# Crystals with the zinc-blende structure: minimum direct gap, lattice parameter a and maximum zone-centre phonon frequency without LO shift

The table below lists minimum direct gap, lattice parameter a and maximum zone-centre phonon frequency without LO shift for 10 crystals with the zinc-blende structure. All values were calculated with PBE+D3(BJ) in GPAW.

```
crystal  minimum direct gap (eV)  a (Å)  max. phonon at Γ, no LO shift (cm⁻¹)
CuCl                        0.60  5.355                                165.13
ZnTe                        1.33  6.073                                184.56
GaAs                        0.39  5.702                                268.51
ZnS                         2.18  5.373                                281.59
InP                         0.64  5.886                                298.16
GaP                         1.72  5.488                                366.61
AlP                         3.32  5.457                                442.90
GaN                         1.55  4.572                                572.51
SiC                         4.54  4.358                                795.14
BP                          3.44  4.509                                821.92
```

In most cases, a larger minimum direct gap goes with a higher maximum zone-centre phonon frequency without LO shift. An exception: ZnS has a larger minimum direct gap than GaN (2.18 eV, 1.55 eV), but a lower maximum zone-centre phonon frequency without LO shift (281.59 cm⁻¹, 572.51 cm⁻¹). The minimum direct gap ranges from 0.39 eV for GaAs to 4.54 eV for SiC. Moving down the group in BP 3.44 eV, AlP 3.32 eV, GaP 1.72 eV, InP 0.64 eV, the minimum direct gap decreases every time.